### Results for crystals of space group Cm: volume per atom, Young's modulus and bulk modulus

Calculations with MACE-MPA-0+D3(BJ) in MACE were carried out for 9 crystals of space group Cm, and the resulting volume per atom, Young's modulus and bulk modulus are collected below.

| crystal | volume per atom (Å³) | Young's modulus (GPa) | bulk modulus (GPa) |
|---|---|---|---|
| Ga3InTe2SeS | 27.88 | 36.3 | 27.5 |
| GaIn2Se2S | 27.54 | 45.6 | 30.3 |
| Ga4TeSeS2 | 24.24 | 49.4 | 32.5 |
| ZrHf3Se2S6 | 22.27 | 62.4 | 39.0 |
| Cd6Te5Se | 34.02 | 29.6 | 39.1 |
| Ga6Sb3As2P | 25.23 | 81.9 | 64.6 |
| W4Te3Se5 | 22.30 | 90.7 | 65.1 |
| Al2GaIn2As5 | 24.91 | 72.4 | 69.8 |
| GaB3PN3 | 11.28 | 115.6 | 82.8 |

The bulk modulus is highest for GaB3PN3, with 82.8 GPa, and lowest for Ga3InTe2SeS, with 27.5 GPa. A higher Young's modulus mostly goes with a higher bulk modulus. One departure from this is found for GaIn2Se2S compared with Cd6Te5Se. The Young's modulus is higher for GaIn2Se2S (45.6 GPa against 29.6 GPa), but the bulk modulus is lower (30.3 GPa against 39.1 GPa).